Table of net spin moment per atom and density of states near the Fermi level for crystals of three elements

For 10 crystals of three elements, net spin moment per atom and density of states near the Fermi level were computed using LAK in VASP, and the results are collected below. The crystal structures were relaxed beforehand with rev-vdW-DF2.

| crystal | net moment per atom (μB) | DOS within 0.2 eV of the Fermi level (states/eV per atom) |
|---|---|---|
| ReWSe4 (P-6m2) | 0.17 | 0.3 |
| ReMoS4 (P-6m2) | 0.17 | 0.3 |
| VPtS4 (P2/m) | 0.18 | 0.4 |
| Re2Te3Se (P3m1) | 0.33 | 0.3 |
| CrPtS4 (P2/m) | 0.43 | 0.4 |
| TaFeTe4 (P2/m) | 0.44 | 0.5 |
| TaCrTe4 (P2/m) | 0.46 | 0.2 |
| V2TeSe2 (R3m) | 0.81 | 0.9 |
| CrFeI4 (Cm) | 1.32 | 0.6 |
| CrFeBr4 (Cm) | 1.33 | 0.6 |

The density of states near the Fermi level mostly follows the net spin moment per atom: the larger the one, the higher the other, with some exceptions. Not every pair fits. TaCrTe4 has 0.46 μB for the net spin moment per atom and VPtS4 has 0.18 μB, but the density of states near the Fermi level of TaCrTe4 (0.2 states/eV per atom) is lower than that of VPtS4 (0.4 states/eV per atom). At 0.9 states/eV per atom, the density of states near the Fermi level of V2TeSe2 is the highest in the set, while TaCrTe4 sits at the bottom with 0.2 states/eV per atom. Averaged over the 3 crystals that contain rhenium, the density of states near the Fermi level is 0.3 states/eV per atom, against 0.5 states/eV per atom for the rest.